## Results for crystals that contain oxygen: band gaps

The table lists the band gaps of 8 crystals that contain oxygen, calculated with vdW-DF-cx in VASP 6.6.1. All calculations use structures relaxed beforehand with HSE06. The mean atomic mass in the table follows from the formula and is not a calculated result.

| crystal | structure | band gap (eV) | mean atomic mass (u) |
|---|---|---|---|
| ScVO4 | I4_1/a | 2.5 | 27 |
| MgGeO3 | R-3 | 4.2 | 29 |
| BaCaTi2O6 | Pmm2 | 2.3 | 37 |
| BaSrTi2O6 | Pmm2 | 2.2 | 42 |
| SnO2 | rutile | 1.2 | 50 |
| SnO2 | Pbcn | 1.5 | 50 |
| InCuO2 | R-3m | 0.4 | 53 |
| BaTi2PbO6 | Pmm2 | 2.1 | 54 |

In general, the band gap falls as the mean atomic mass rises, although not in every case. Counter to this tendency, the band gap of BaTi2PbO6 (2.1 eV) is larger than that of SnO2 (rutile) (1.2 eV), even though the mean atomic mass of BaTi2PbO6 is higher (54 u vs 50 u). Of all entries, MgGeO3 reaches the largest band gap (4.2 eV), while InCuO2 shows the smallest (0.4 eV).